**Band gaps for a set of crystals that contain oxygen**

This table holds calculated values of the band gaps for 15 crystals that contain oxygen, obtained with optB88-vdW in SIESTA 5.4.2. Before these calculations, the crystal structures are relaxed with HSE06. The column for mean atomic mass comes from the formula alone and not from the calculations.

| crystal | band gap (eV) | mean atomic mass (u) |
|---|---|---|
| SiO2 (I-42d) | 6.129 | 20 |
| TiGeO4 (I-4) | 4.284 | 31 |
| GeSnO4 (I-4) | 3.028 | 43 |
| TaVBi2O8 (I-4m2) | 2.950 | 65 |
| Ca2SnO4 (Pbam) | 2.925 | 38 |
| TaBiO4 (I4_1/amd) | 2.902 | 76 |
| TaVBi2O8 (P2/c) | 2.780 | 65 |
| BiVO4 (I4_1/amd) | 2.759 | 54 |
| NbAlPb2O6 (Fm-3m) | 2.631 | 63 |
| MgMnW2O8 (P-1) | 1.478 | 48 |
| MgMnW2O8 (P2) | 1.384 | 48 |
| BiO2 (C2/c) | 1.282 | 80 |
| MnWO4 (P2/c) | 1.021 | 50 |
| NiMoO4 (Cmcm) | 0.864 | 36 |
| Mg4VO5 (I4/m) | 0.656 | 23 |

Comparing the mean atomic mass with the band gap, we see no consistent pattern in this table. For the crystals that contain magnesium, 3 in number, the mean band gap is 1.173 eV, while the remaining crystals average 2.796 eV. The band gap is largest for SiO2, at 6.129 eV, and smallest for Mg4VO5, at 0.656 eV.